### Calculated outward shift of the neighbours and defect formation energy of niobium vacancies

The table lists the outward shift of the neighbours and defect formation energy of 12 niobium vacancies. All values were calculated with PBEsol in VASP 6.6.1.

```
crystal,crystal structure,defect,mean outward shift of neighbours (Å),defect formation energy (eV)
K3TaNb2O9,P4mm,"Nb vacancy (site 2 of 2), cell of 29 atoms",0.10,17.355
NbCu3S4,P-43m,"Nb vacancy, cell of 31 atoms",-0.14,5.940
TiNbAl2Ru4,P4/mmm,"Nb vacancy, cell of 31 atoms",-0.05,4.838
Ta2Nb4AsP5,Cm,"Nb vacancy (site 2 of 4), cell of 35 atoms",-0.04,4.636
Ta2NbC3,I4/mmm,"Nb vacancy, cell of 29 atoms",0.02,4.298
Ta2Nb3CN4,Cm,"Nb vacancy (next to 2 C and 4 N), cell of 29 atoms",0.14,4.084
NbW3Mo3,R3m,"Nb vacancy, cell of 27 atoms",-0.03,4.004
NbSiAs,P4/nmm,"Nb vacancy, cell of 23 atoms",-0.03,3.892
YNbNi2Sn2,R3m,"Nb vacancy, cell of 23 atoms",-0.44,3.288
HfTaNb2N4,P3m1,"Nb vacancy (site 2 of 2), cell of 31 atoms",0.06,3.025
HfNb3N4,Imm2,"Nb vacancy (site 1 of 2), cell of 31 atoms",0.06,1.559
TiNbRu2,Heusler,"Nb vacancy, cell of 31 atoms",0.00,1.194
```

Plotted against the outward shift of the neighbours, the defect formation energy shows no clear pattern. Of all entries, the Nb vacancy in K3TaNb2O9 shows the highest defect formation energy, 17.355 eV. At the other end is the Nb vacancy in TiNbRu2, with 1.194 eV. The defects are neutral. Their energies are for atoms exchanged with the pure elements.